### The density, band gap and volume per atom of crystals of space group P6_3mc

The following table gives the density, band gap and volume per atom of 12 crystals of space group P6_3mc. Every value in it was calculated with rev-vdW-DF2 in VASP 6.6.1.

```
crystal  density (g/cm³)  band gap (eV)  volume per atom (Å³)
TiSiC2              3.54           1.16                 11.74
Ag2IBr              5.93           0.98                 29.56
ZrS2                3.79           0.88                 22.72
MgIn2S4             3.82           0.49                 23.76
MoTeS               6.70           0.45                 21.12
PtSeS               8.31           0.19                 20.38
TiTe2               6.21           0.00                 27.01
ReTeS               9.27           0.00                 20.66
LuAuSn             12.01           0.00                 22.62
MoN                 9.10           0.00                 10.03
SnTeSe              6.38           0.00                 28.20
GeSn3C2             6.23           0.00                 20.11
```

If I compare two crystals from the table, the one with the larger band gap more often than not has the lower density. Not every pair fits. For PtSeS and TiTe2 the band gap is 0.19 eV and 0.00 eV, the density 8.31 g/cm³ and 6.21 g/cm³, so PtSeS has the higher density in spite of its larger band gap. If we sort the table by density, TiSiC2 comes at one end with 3.54 g/cm³ and LuAuSn at the other with 12.01 g/cm³.